Runs in UPET with PET-OMat-S gave the volume per atom, lattice thermal conductivity at 300 K and formation energy of the 6 crystals that contain nickel listed in the table.

| crystal | volume per atom (Å³) | lattice thermal conductivity at 300 K (W/(m K)) | formation energy (eV/atom) |
|---|---|---|---|
| ScNiSb | 18.94 | 13 | −0.88 |
| LuNiSb | 20.40 | 11 | −0.88 |
| HfNiSi | 16.00 | 32 | −0.81 |
| TiNiGe | 15.12 | 19 | −0.67 |
| HfNiSn | 18.94 | 16 | −0.63 |
| TiNiSn | 17.51 | 14 | −0.54 |

The lattice thermal conductivity at 300 K ranged from 11 W/(m K) for LuNiSb up to 32 W/(m K) for HfNiSi. The table showed a tendency for the lattice thermal conductivity at 300 K to be lower in crystals whose volume per atom was larger. One case ran the other way: HfNiSi, with the larger volume per atom (16.00 Å³ against 15.12 Å³ for TiNiGe), had a lattice thermal conductivity at 300 K of 32 W/(m K), higher than the 19 W/(m K) of TiNiGe.